**Summary of change in volume per atom and distance to the site's neighbours across point defects in crystals that contain germanium**

This table holds change in volume per atom and distance to the site's neighbours of 10 point defects in crystals that contain germanium, each computed with PBE using VASP.

```
crystal      crystal structure                                                                defect  change in volume (%)  mean distance to neighbours (Å)
Si3Ge4Pb                  Amm2                                            Bi-doped, cell of 32 atoms                   1.0                           2.7199
Si2GeN4                     Cc                                                               12.5% C                   2.2                           1.8544
Si2Ge3Sn                  P3m1                                                               8.33% P                  -0.4                           2.4935
Si3GeO8                   P2/m                                            Al-doped, cell of 48 atoms                  -0.3                           1.8845
SiGe2                     Cmcm                                            As-doped, cell of 24 atoms                   1.5                           2.5119
Hf3GeO8                  P-43m                                                              8.33% Zr                   0.2                           2.2333
MgGeN2                    P3m1  Bi-doped, −0.5% biaxial strain in the (0001) plane, cell of 36 atoms                   1.2                           2.0823
Si3Ge4Sn                  Pmm2                                                                25% As                   1.4                           2.6026
Ni2Pt2Si3Ge               P4mm     Sb-doped, −2% biaxial strain in the (001) plane, cell of 32 atoms                   1.8                           2.7496
Si7Ge3                     R3m                                             B-doped, cell of 30 atoms                  -2.9                           2.1184
```

No clear link between the distance to the site's neighbours and the change in volume per atom is visible here.